## Sheets that contain oxygen: calculated electron affinity, band gap and ionisation energy

For 7 sheets that contain oxygen, the electron affinity, band gap and ionisation energy were calculated with PBE+D3(BJ) in the unnamed code. The values are collected in the following table.

| crystal | form | electron affinity (eV) | band gap (eV) | ionisation energy (eV) |
|---|---|---|---|---|
| MgZnH4O4 | 3 layers | 1.232 | 2.58 | 3.812 |
| ZnH2O2 | 2 layers | 1.540 | 2.34 | 3.879 |
| LiHO | 5 layers | 1.038 | 3.87 | 4.912 |
| Bi2S2O | 2 layers | 4.359 | 0.67 | 5.025 |
| NbI2O | 3 layers | 4.431 | 0.76 | 5.196 |
| AlHO2 | single layer | 1.437 | 4.27 | 5.706 |
| HgSO4 | 2 layers | 5.262 | 1.89 | 7.150 |

The band gap ranges from 0.67 eV for Bi2S2O to 4.27 eV for AlHO2. The table shows a tendency for the electron affinity to be smaller in crystals whose band gap is larger. HgSO4 and Bi2S2O run against this tendency. HgSO4 has the larger band gap of the two (1.89 eV and 0.67 eV), while its electron affinity is larger (5.262 eV and 4.359 eV). The mean band gap is 3.26 eV among the 4 crystals that contain hydrogen and 1.11 eV among the others.